## Calculated lattice parameter c, volume per atom, density and band gap of crystals with the wurtzite structure

VASP 6.6.1 calculations with r2SCAN+D3(BJ) gave the lattice parameter c, volume per atom, density and band gap of the 6 crystals with the wurtzite structure in the table.

| crystal | c (Å) | volume per atom (Å³) | density (g/cm³) | band gap (eV) |
|---|---|---|---|---|
| CdS | 6.7452 | 25.130 | 4.773 | 1.653 |
| CuS | 6.1892 | 16.877 | 4.703 | 0.000 |
| CuCl | 6.2522 | 18.854 | 4.360 | 1.044 |
| BN | 4.2021 | 5.872 | 3.509 | 5.709 |
| YCl | 9.3228 | 25.870 | 3.991 | 0.000 |
| GeC | 5.3090 | 11.961 | 5.875 | 2.693 |

In this table, a larger band gap usually comes with a smaller volume per atom. The tendency fails for CdS compared with CuS. Its band gap is larger (1.653 eV against 0.000 eV), but its volume per atom is larger (25.130 Å³ against 16.877 Å³).